Crystals that contain mercury and their calculated band gap and effective electron mass

The following table holds calculated values. It gives the band gap and effective electron mass for 6 crystals that contain mercury. The calculations used mBJ in VASP. All structures had already been relaxed with HSE06. This is a different method from the one used for the values. The mean atomic mass is not a result of the calculations. It follows from the formula of each crystal.

```
crystal       structure  band gap (eV)  mean atomic mass (u)  electron mass (mₑ)
Mg5HgO6           P-6m2           0.90                    35               0.337
Ag2HgSiTe3O          Cm           0.99                   105               0.207
Ag2HgSiTe3S          Cm           0.97                   107               0.190
Ag2HgSiTe3Se         Cm           0.73                   113               0.143
CuAgHgSiTe4         I-4           0.46                   114               0.088
Ag2HgSiTe4        I-42m           0.54                   119               0.098
```

The table shows a tendency. The mean atomic mass mostly falls as the effective electron mass grows. Ag2HgSiTe4 and CuAgHgSiTe4 form an exception. Ag2HgSiTe4 has the larger effective electron mass of the two, with 0.098 mₑ against 0.088 mₑ. Its mean atomic mass, however, is higher, with 119 u against 114 u.